**Results for point defects in crystals that contain silicon, maximum atomic spin moment and gap between filled and empty levels**

This log entry collects the maximum atomic spin moment and gap between filled and empty levels of 11 point defects in crystals that contain silicon, calculated at the LDA level in Quantum ESPRESSO 7.5. Structures were relaxed beforehand with PBEsol.

\begin{tabular}{lrrrr}
\hline
crystal & crystal structure & defect & max. spin moment of an atom (μB) & gap between filled and empty levels (eV) \\
\hline
FeSi & P2\_13 & Fe vacancy, cell of 31 atoms & 0.44 & 0.000 \\
Si2GeO6 & C2 & In-doped, cell of 36 atoms & 0.11 & 0.000 \\
Si5GeN8 & I-4 & Si vacancy (site 2 of 2), cell of 27 atoms & 0.40 & 0.000 \\
Si3N4 & I-43d & N vacancy, cell of 27 atoms & 0.04 & 0.000 \\
SiSn3C4 & P-43m & Si vacancy, cell of 31 atoms & 0.01 & 0.000 \\
Hf3Si3N8 & R3 & In-doped, cell of 28 atoms & 0.33 & 0.095 \\
SiO2 & P3\_221 & 16.7\% N & 0.50 & 0.202 \\
SiGeO4 & C222\_1 & Bi-doped, cell of 24 atoms & 0.22 & 0.284 \\
ZrTiSi2O8 & Pm & 6.25\% N & 0.49 & 0.367 \\
Li2SiO3 & Cmc2\_1 & Si vacancy, cell of 35 atoms & 0.52 & 0.393 \\
Si4SeN4O & Cm & N interstitial, cell of 31 atoms & 0.51 & 0.727 \\
\hline
\end{tabular}

On the whole, gap between filled and empty levels and maximum atomic spin moment rise together. Where the gap between filled and empty levels is larger, the maximum atomic spin moment is mostly larger too. Compared with the Fe vacancy in FeSi, Bi-doped SiGeO4 has a larger gap between filled and empty levels, 0.284 eV against 0.000 eV, and nevertheless a smaller maximum atomic spin moment, 0.22 μB against 0.44 μB. Those that contain oxygen, 6 in number, average a gap between filled and empty levels of 0.329 eV. For the other crystals the mean is 0.019 eV.